## Crystals that contain scandium compared by formation energy, bulk modulus and elastic constant C11

The table lists the formation energy, bulk modulus and elastic constant C11 of 10 crystals that contain scandium, calculated with LDA in VASP.

| crystal | structure | formation energy (eV/atom) | bulk modulus (GPa) | C11 (GPa) |
|---|---|---|---|---|
| ScHg3C | Pm-3m | 0.8347 | 87 | 111.8 |
| ScInN2 | P4/mmm | -1.0993 | 209 | 405.8 |
| ScInO3 | R3c | -2.9077 | 189 | 313.9 |
| LaScAlBiO6 | R3 | -3.2221 | 160 | 303.0 |
| ScInCu2O4 | P-3m1 | -2.0354 | 154 | 210.2 |
| Li5ScTeN2 | P4/mmm | -0.8864 | 57 | 105.8 |
| LaSc3B | Pm-3m | -0.0097 | 68 | 132.9 |
| Sc3InN4 | Pm-3m | -1.6918 | 218 | 403.3 |
| ScInN2 | R-3m | -1.1375 | 210 | 409.0 |
| Sc3InN | Pm-3m | -1.3645 | 125 | 254.8 |

The elastic constant C11 mostly rises with the bulk modulus: a higher bulk modulus tends to come with a higher elastic constant C11. ScHg3C goes against this: its bulk modulus is higher than that of LaSc3B (87 GPa against 68 GPa), yet its elastic constant C11 is lower (111.8 GPa against 132.9 GPa). The highest elastic constant C11 belongs to ScInN2 (R-3m) (409.0 GPa), the lowest to Li5ScTeN2 (105.8 GPa).